### Results for crystals of three elements, minimum direct gaps

Below you'll find minimum direct gaps of 12 crystals of three elements, as calculated with PBEsol in GPAW. For the structures themselves, a prior relaxation with PBE was used. Mean atomic masses are taken from the formulas rather than calculated.

```
crystal   structure  mean atomic mass (u)  minimum direct gap (eV)
HfSO5          Pnma                  41.5                      4.1
SiGeO4        P-3m1                  27.5                      3.6
ZrSnO4     I4_1/amd                  45.7                      2.5
MgNb2O6    P4_2/mnm                  34.0                      2.2
NaBiSe2       Fd-3m                  97.5                      1.5
Cd2Sb2O7      Fd-3m                  52.8                      0.5
Zr3HfO8        Amm2                  48.3                      4.1
MgTiO3         P4mm                  24.0                      3.2
MgZrO3          R3c                  32.7                      4.7
Zn2In2O5   P6_3/mmc                  48.9                      0.6
Hg4GeS6          Cc                  97.0                      0.3
Ag2CO3          P-1                  46.0                      1.2
```

- The largest minimum direct gap in the table belongs to MgZrO3 at 4.7 eV, and the smallest to Hg4GeS6 at 0.3 eV.
- Crystals with a higher mean atomic mass mostly have a smaller minimum direct gap, though not in every case.
- Not every crystal follows the trend. For Zr3HfO8 the mean atomic mass is 48.3 u, higher than the 34.0 u of MgNb2O6, and still its minimum direct gap (4.1 eV) is larger than that of MgNb2O6 (2.2 eV).
- Mean minimum direct gap: 3.8 eV for the 3 crystals that contain zirconium, 1.9 eV for all the others.